### Computed band gap, mean nearest-neighbour distance and formation energy for crystals of space group R3

The table collects HSE06 results from VASP 6.6.1 for the band gap, mean nearest-neighbour distance and formation energy of 19 crystals of space group R3. The mean atomic mass follows from the formula alone and is not a result of the calculations.

| crystal | band gap (eV) | mean nearest-neighbour distance (Å) | formation energy (eV/atom) | mean atomic mass (u) |
|---|---|---|---|---|
| Al3GaO6 | 6.9 | 1.866 | -2.883 | 25 |
| ScAlGa2O6 | 5.6 | 1.922 | -2.686 | 31 |
| Sc3Al3WO12 | 5.0 | 1.898 | -3.108 | 31 |
| NaFeAs2O6 | 2.9 | 1.844 | -1.424 | 32 |
| AlGa3O6 | 5.3 | 1.902 | -2.266 | 33 |
| Sc3Ga3WO12 | 4.9 | 1.925 | -2.670 | 38 |
| BaCaScNbO6 | 4.8 | 2.106 | -3.259 | 41 |
| NaFeSb2O6 | 2.9 | 1.985 | -1.508 | 42 |
| Sc3In3WO12 | 4.5 | 2.003 | -2.590 | 45 |
| BaSrScNbO6 | 4.5 | 2.139 | -3.289 | 46 |
| HfZn2SnO6 | 4.3 | 2.033 | -2.167 | 52 |
| LiTa2AgO6 | 3.9 | 1.991 | -2.451 | 57 |
| BaSrScBiO6 | 3.8 | 2.197 | -2.514 | 57 |
| NaFeBi2O6 | 1.5 | 2.089 | -1.273 | 59 |
| GaIn6P7 | 1.6 | 2.486 | -0.345 | 70 |
| GaIn6As7 | 0.5 | 2.578 | -0.380 | 92 |
| Rh3IrSb4Se4 | 1.3 | 2.556 | -0.762 | 109 |
| AlIn6Sb7 | 0.6 | 2.775 | -0.235 | 112 |
| RhIr3Sb4Se4 | 1.6 | 2.559 | -0.704 | 124 |

Of all crystals listed, AlIn6Sb7 shows the largest mean nearest-neighbour distance, at 2.775 Å, while NaFeAs2O6 shows the smallest, at 1.844 Å. The data show a broad trend in which the mean atomic mass is higher where the mean nearest-neighbour distance is larger. BaCaScNbO6 departs from this trend: its mean nearest-neighbour distance is larger than that of LiTa2AgO6 (2.106 Å against 1.991 Å), yet its mean atomic mass is lower (41 u against 57 u). The comparison of BaSrScNbO6 with NaFeBi2O6 yields another exception. Here BaSrScNbO6 shows the larger mean nearest-neighbour distance, 2.139 Å against 2.089 Å, and nonetheless its mean atomic mass is lower, 46 u against 59 u.